**Table of calculated surface energy and mean nearest-neighbour distance: films that contain nickel**

For 10 films that contain nickel, the surface energy and mean nearest-neighbour distance were calculated with MACE-MPA-0 using MACE, and the results are given in the table.

| crystal | crystal structure | film | surface energy (J/m²) | mean nearest-neighbour distance (Å) |
|---|---|---|---|---|
| Co2Ni2Pt(11-20) | R3m | 5.1 Å | 2.2 | 2.4095 |
| NiCu(11-20) | R-3m | 5.0 Å | 2.0 | 2.4345 |
| Ni3Pt(111) | Cu3Au type | 6.3 Å | 1.8 | 2.5430 |
| NiPdSi2(010) | Pmn2_1 | 16.1 Å | 1.5 | 2.3530 |
| HfNiSi2(100) | Pmn2_1 | 7.7 Å | 1.5 | 2.4260 |
| In2Ni3Au(100) | I4mm | 5.8 Å | 1.1 | 2.5229 |
| NiSb2(010) | Pnnm | 6.4 Å | 0.6 | 2.5239 |
| CoNiTe4(10-10) | P-3m1 | 10.0 Å | 0.4 | 2.5195 |
| MnNiTe2(10-10) | P-3m1 | 14.1 Å | 0.2 | 2.6650 |
| TlNi2S2(100) | I4/mmm | 5.6 Å | 0.2 | 2.3896 |

Values of the mean nearest-neighbour distance range from 2.3530 Å for NiPdSi2(010) to 2.6650 Å for MnNiTe2(10-10). No clear relation between mean nearest-neighbour distance and surface energy is apparent in this table.